This table holds calculated band gaps for 12 crystals of space group P3m1 that contain sulfur. The method was LDA, run in Quantum ESPRESSO. Relaxation of the structures was done first, with PBE. The mean atomic mass comes from the formula alone. No calculation is needed for it.

\begin{tabular}{lrr}
\hline
crystal & mean atomic mass (u) & band gap (eV) \\
\hline
Ba2SO & 80.7 & 2.1 \\
MgCdTeS & 74.1 & 0.4 \\
ZnS & 48.7 & 1.8 \\
NaCoCuS2 & 41.9 & 0.0 \\
ZnCd2S3 & 64.4 & 0.9 \\
Zn2SeS & 60.4 & 1.2 \\
ZnSn2S3 & 66.5 & 1.0 \\
Cd2TeS & 96.1 & 0.0 \\
CdPbS2 & 95.9 & 1.1 \\
Cd2SeS & 84.0 & 0.4 \\
Hg2SeS & 128.1 & 0.0 \\
NaNiCuS2 & 41.9 & 0.0 \\
\hline
\end{tabular}

Consider Zn2SeS 1.2 eV, Cd2SeS 0.4 eV, Hg2SeS 0.0 eV. Only one element changes, moving down a group. Each step lowers the band gap. Sorting by the mean atomic mass does not sort the band gap in any clear way. 4 crystals in the table contain zinc. Their mean band gap is 1.2 eV. The others average 0.5 eV. Cd2TeS and CdPbS2 have nearly the same mean atomic mass, 96.1 u and 95.9 u. Their band gap differs clearly, 0.0 eV against 1.1 eV. Band gaps calculated with LDA are usually smaller than measured ones. Not every crystal here is known to be makeable. Some exist only on paper. Calculations like these cannot settle that.